For 12 crystals that contain manganese, the maximum atomic spin moments were calculated with LDA. The calculations were done in VASP. The table shows the results. Before these calculations, all structures were relaxed with PBEsol. The mean atomic mass is not a calculated result. It follows directly from the chemical formula.

```
crystal    structure  mean atomic mass (u)  max. spin moment of an atom (μB)
MnSnO3           R3c                 44.33                              4.23
MnFePt6        Fm-3m                160.16                              3.56
LiMnO2          Fddd                 23.47                              3.33
MnFeSb        P4/nmm                 77.51                              2.91
MnFe4Co3       Im-3m                 56.89                              2.43
MnCoSi          Pnma                 47.32                              2.41
MnFe3           Cmmm                 55.62                              2.09
Mn2SiSn        P-6m2                 64.17                              1.73
MnFe4SiB2     I4/mcm                 41.00                              1.69
Mn3Ga2Fe3       Amm2                 58.97                              1.66
Mn6GaSn        P-6m2                 64.76                              1.22
MnCrP2          Pnnm                 42.22                              0.48
```

Knowing the maximum atomic spin moment of a crystal in this table does not help much to guess its mean atomic mass. MnSnO3 has a maximum atomic spin moment of 4.23 μB. This is the largest maximum atomic spin moment in the table. MnCrP2 has the smallest maximum atomic spin moment, at 0.48 μB.